**Mean nearest-neighbour distance, effective electron mass and formation energy of crystals that contain carbon**

The table lists the mean nearest-neighbour distance, effective electron mass and formation energy of 6 crystals that contain carbon, all calculated with r2SCAN in VASP.

```
crystal,mean nearest-neighbour distance (Å),electron mass (mₑ),formation energy (eV/atom)
KAlC2O6 (R-3),1.4902,1.27,-2.13
CaAs2C (R-3m),2.0763,0.95,0.10
NaAsCO (R3m),1.7625,0.67,-0.47
Ca3Mg5C16 (Fmmm),1.5971,0.47,0.10
GeP2H5CI3 (Amm2),1.7841,0.40,0.05
HfSnC2 (P-4m2),2.1769,0.31,0.15
```

The mean nearest-neighbour distance and the formation energy largely go together: a larger mean nearest-neighbour distance usually comes with a higher formation energy. GeP2H5CI3 and Ca3Mg5C16 provide a counterexample. The mean nearest-neighbour distance of GeP2H5CI3 is larger (1.7841 Å against 1.5971 Å), but the formation energy of GeP2H5CI3 is lower (0.05 eV/atom against 0.10 eV/atom).